# Computed minimum direct gap, formation energy and effective electron mass for a set of crystals that contain hafnium

Here we compare 11 crystals that contain hafnium in terms of their minimum direct gap, formation energy and effective electron mass. The values were computed with r2SCAN, using VASP 6.6.1. Only the mean atomic mass is not a calculated quantity here. It is determined by the chemical formula.

| crystal | structure | minimum direct gap (eV) | formation energy (eV/atom) | electron mass (mₑ) | mean atomic mass (u) |
|---|---|---|---|---|---|
| HfSnS4 | Imma | 0.8 | -1.112 | 0.2 | 71 |
| Mg4HfTiS8 | P222_1 | 1.4 | -1.643 | 1.3 | 41 |
| HfCoBi | half-Heusler | 1.6 | -0.346 | 1.4 | 149 |
| Ba3HfTi2O9 | P4/mmm | 2.3 | -3.541 | 0.7 | 55 |
| HfSiGe2O8 | Pm | 2.5 | -2.542 | 0.5 | 40 |
| ZrHfGe2O8 | C2/m | 2.7 | -2.587 | 1.0 | 45 |
| ZrHfPb2O6 | Fm-3m | 2.9 | -2.769 | 0.3 | 78 |
| Lu2Hf2O7 | Fd-3m | 3.3 | -3.863 | 0.5 | 74 |
| Zr2HfTiO8 | P2 | 3.4 | -3.676 | 0.9 | 45 |
| HfAl2PbO6 | P4/mmm | 3.5 | -2.795 | 0.6 | 54 |
| HfSiO4 | P-6m2 | 5.3 | -3.304 | 0.7 | 45 |

On the whole, the minimum direct gap is smaller in crystals whose formation energy is higher, although not in every case. One exception is ZrHfPb2O6: its formation energy of -2.769 eV/atom is higher than that of Ba3HfTi2O9 (-3.541 eV/atom), but its minimum direct gap, 2.9 eV, is larger than the 2.3 eV of Ba3HfTi2O9. Of the crystals in the table, HfSiO4 has the largest minimum direct gap, at 5.3 eV, and HfSnS4 the smallest, at 0.8 eV. Averaged over the 8 crystals that contain oxygen, the minimum direct gap is 3.2 eV, compared with 1.3 eV for the remaining ones.